Listed below are 9 sheets that contain tellurium. For each, the density of states near the Fermi level and work function were calculated with r2SCAN, using GPAW. Before these calculations, all structures were relaxed with PBEsol.

```
crystal   DOS within 0.2 eV of the Fermi level (states/eV per atom)  work function (eV)
Ga2PbTe4                                                      0.198                5.10
ZrTiPTe2                                                      0.391                5.09
WMoTe4                                                        0.159                4.54
GaSbTe3                                                       0.316                4.99
ZrSnTe4                                                       0.254                5.35
NbWTe4                                                        0.570                5.03
TiTe2                                                         0.424                4.86
NbMoTe4                                                       0.632                5.10
TiMoTe4                                                       0.587                4.90
```

These data show no clear dependence of the work function on the density of states near the Fermi level. Among these crystals, the density of states near the Fermi level is highest for NbMoTe4 (0.632 states/eV per atom). It is lowest for WMoTe4 (0.159 states/eV per atom).